For 9 crystals of three elements we compute the density, mean nearest-neighbour distance, band gap and effective electron mass with PBE+D3 in CP2K. The table gives the values. The method PBE+D3 tends to yield band gaps smaller than those found in measurements.

```
crystal           density (g/cm³)  mean nearest-neighbour distance (Å)  band gap (eV)  electron mass (mₑ)
Na2HgO2 (I4/mmm)             5.80                                2.148            1.7               0.534
ZnCdTe2 (R3m)                5.65                                2.701            0.7               0.063
SrSbSe3 (R-3)                4.56                                2.655            1.2               0.766
MgZnBr4 (Cmmm)               4.24                                2.619            1.9               0.244
AlInP2 (Pmc2_1)              3.65                                2.418            1.5               0.283
K4HgAs2 (R-3m)               3.12                                3.013            0.8               0.255
NaInCl4 (C2/m)               2.98                                2.586            3.0               0.528
SnSiO4 (F-43m)               2.57                                1.670            2.7               0.449
K5NaSe3 (P-62m)              2.35                                3.110            1.1               0.253
```

The band gap and the mean nearest-neighbour distance tend to run in opposite directions: where the band gap is larger, the mean nearest-neighbour distance is usually smaller. A comparison of MgZnBr4 and AlInP2 runs against this tendency. MgZnBr4 has the larger band gap of the two (1.9 eV against 1.5 eV), while its mean nearest-neighbour distance (2.619 Å) is larger than that of AlInP2 (2.418 Å). NaInCl4 has the largest band gap in the table (3.0 eV), and ZnCdTe2 has the smallest band gap (0.7 eV).